### Point defects in crystals that contain tungsten, with defect formation energy and density of states near the Fermi level

For each of 11 point defects in crystals that contain tungsten, defect formation energy and density of states near the Fermi level are given. These were obtained with r2SCAN, run in VASP.

```
crystal    crystal structure                                                           defect  defect formation energy (eV)  DOS within 0.4 eV of the Fermi level (states/eV per atom)
W3MoSi8                 C2/m                        W vacancy (site 1 of 2), cell of 35 atoms                         3.255                                                      0.090
Ti2NbWO8                  Cm                                 F interstitial, cell of 37 atoms                        −1.742                                                      0.108
WP2                     C2/m                                 P interstitial, cell of 37 atoms                         5.141                                                      0.289
Ti4Al2WC3                R3m                               Al-on-W antisite, cell of 40 atoms                         0.990                                                      0.337
W3MoSi7Ge                 Pm                       Si vacancy (site 6 of 7), cell of 23 atoms                         2.881                                                      0.363
HfWCN                   P3m1                                C-on-N antisite, cell of 36 atoms                         1.989                                                      0.385
TaWC2                   Pmm2                                     Ta vacancy, cell of 31 atoms                         5.001                                                      0.417
WMo3                  P4/mmm        W-on-Mo antisite (next to 4 Mo and 4 W), cell of 32 atoms                         0.015                                                      0.562
Ta3WMo2                 Amm2  W-on-Ta antisite (next to 4 Mo, 6 Ta and 4 W), cell of 24 atoms                         0.017                                                      0.619
RuWN                  P4/nmm                                     Ru vacancy, cell of 23 atoms                         1.577                                                      0.644
Nb5W2                 I4/mmm                       Nb vacancy (site 2 of 3), cell of 34 atoms                         3.952                                                      0.997
```

No consistent trend links the defect formation energy to the density of states near the Fermi level across these crystals. Of all entries, the P interstitial in WP2 has the highest defect formation energy (5.141 eV) and the F interstitial in Ti2NbWO8 the lowest (−1.742 eV).